For 11 crystals that contain silicon, the band gaps were calculated with LDA, using PySCF. The results are collected in the table that follows. The atomic positions and cell shapes come from a prior relaxation at the HSE06 level. The column for mean atomic mass stands apart from the others, since it is obtained from the formula alone.

| crystal | structure | band gap (eV) | mean atomic mass (u) |
|---|---|---|---|
| SiC | zinc blende | 1.375 | 20 |
| ZnCuAgSiS4 | I-4 | 0.889 | 49 |
| ZnSiAs2 | I-42d | 0.973 | 61 |
| CdSiAsP | Cc | 1.093 | 62 |
| Cd4Si3GeAs4P4 | P1 | 0.788 | 64 |
| CuAgHgSiS4 | I-4 | 0.227 | 66 |
| ZnCdSi2As4 | I-4 | 0.700 | 67 |
| Cd2SiGeAs2P2 | P1 | 0.585 | 67 |
| Nb2Co2SiGe | P-4m2 | 0.875 | 67 |
| Cd4SiGe3As4P4 | P1 | 0.322 | 70 |
| CdSiAs2 | I-42d | 0.491 | 73 |

- The largest band gap in the table belongs to SiC (1.375 eV), the smallest to CuAgHgSiS4 (0.227 eV).
- Where the mean atomic mass is higher, the band gap is generally smaller.
- The trend fails for CdSiAsP against ZnCuAgSiS4: CdSiAsP leads in mean atomic mass (62 u against 49 u), but its band gap is larger (1.093 eV against 0.889 eV).
- A further departure from the trend concerns ZnCdSi2As4 and CuAgHgSiS4. Although the mean atomic mass of ZnCdSi2As4 is higher, at 67 u compared with 66 u, its band gap is larger, with 0.700 eV against 0.227 eV for CuAgHgSiS4.
- CuAgHgSiS4 and ZnCdSi2As4 have nearly the same mean atomic mass, 66 u and 67 u, but clearly different band gaps: 0.227 eV and 0.700 eV.

Calculations of this kind cannot show whether all of these crystals can actually be made, and some of them exist only on paper.